Calculations with PW91 in VASP gave work function and density of states near the Fermi level for 13 films with (11-20) faces, as tabulated below. Geometries come from an earlier relaxation with PBE.

| crystal | crystal structure | film | work function (eV) | DOS within 0.2 eV of the Fermi level (states/eV per atom) |
|---|---|---|---|---|
| RhRu(11-20) | R-3m | 8.1 Å | 4.4 | 1.5 |
| FeNi(11-20) | R-3m | 8.8 Å | 4.3 | 1.1 |
| Ti2C(11-20) | R-3m | 7.7 Å | 3.1 | 1.1 |
| MoP(11-20) | WC type | 9.7 Å | 4.6 | 0.9 |
| WMoC(11-20) | R3m | 7.5 Å | 4.2 | 0.7 |
| TaNbC2(11-20) | P-6m2 | 9.3 Å | 4.2 | 0.7 |
| La3ScGe3(11-20) | P-6m2 | 11.7 Å | 3.1 | 0.7 |
| TaS(11-20) | WC type | 9.8 Å | 4.1 | 0.7 |
| NiPtSi(11-20) | P3m1 | 7.8 Å | 5.0 | 0.6 |
| HfTaO4(11-20) | R-3m | 7.1 Å | 2.9 | 0.4 |
| AgAu(11-20) | R-3m | 8.8 Å | 4.6 | 0.3 |
| Si5C(11-20) | P3m1 | 7.2 Å | 4.9 | 0.2 |
| Si2GeC(11-20) | P3m1 | 10.4 Å | 4.3 | 0.2 |

The 3 crystals that contain silicon have a mean density of states near the Fermi level of 0.3 states/eV per atom. The others average 0.8 states/eV per atom. Knowing work function gives no clear indication of density of states near the Fermi level for these crystals.